### Calculated density and mean nearest-neighbour distance of crystals that contain molybdenum

The table below gives calculated density and mean nearest-neighbour distance for 15 crystals that contain molybdenum, obtained with MACE-MPA-0+D3(BJ) as implemented in MACE 0.3.16. Please note that the mean atomic mass is fixed by the formula alone and is not one of the calculated quantities.

```
crystal,structure,mean atomic mass (u),density (g/cm³),mean nearest-neighbour distance (Å)
W3MoSe8,Pmm2,107,8.6,2.5335
WMoTe2SeS,P3m1,108,8.2,2.5676
WMoTe2SeS,Pmn2_1,108,8.2,2.5590
W3MoSe2S6,P3m1,83,7.5,2.4302
WMoSe2S2,P3m1,84,7.3,2.4522
W4MoS10,Cm,77,7.2,2.4067
Mo2TeSe3,Pmm2,93,7.2,2.5658
W2MoSeS5,Cm,78,7.2,2.4196
Mo4Se7S,R3m,81,6.8,2.4911
WMo3SeS7,Cm,65,5.9,2.4148
Mo2TeS3,Imm2,69,5.9,2.4629
Mo2SeS3,Pm,61,5.6,2.4281
Mo4SeS7,P3m1,57,5.3,2.4192
Mo4SeS7,Cm,57,5.3,2.4174
Ba2MoSnP4O16,C2/m,36,4.2,1.6852
```

At 2.5676 Å, the mean nearest-neighbour distance of WMoTe2SeS (P3m1) is the largest in the table, whereas that of Ba2MoSnP4O16, at 1.6852 Å, is the smallest. On the whole, mean nearest-neighbour distance and mean atomic mass rise together: where the mean nearest-neighbour distance is larger, the mean atomic mass tends to be higher as well. One counter-example is Mo2SeS3, whose mean nearest-neighbour distance of 2.4281 Å is larger than the 2.4067 Å of W4MoS10. Even so, its mean atomic mass is lower, at 61 u compared with 77 u. Mo4Se7S and WMoSe2S2 also run against the trend. At 2.4911 Å, the mean nearest-neighbour distance of Mo4Se7S is larger than that of WMoSe2S2, which is 2.4522 Å. Even so, Mo4Se7S has the lower mean atomic mass: 81 u, compared with 84 u for WMoSe2S2.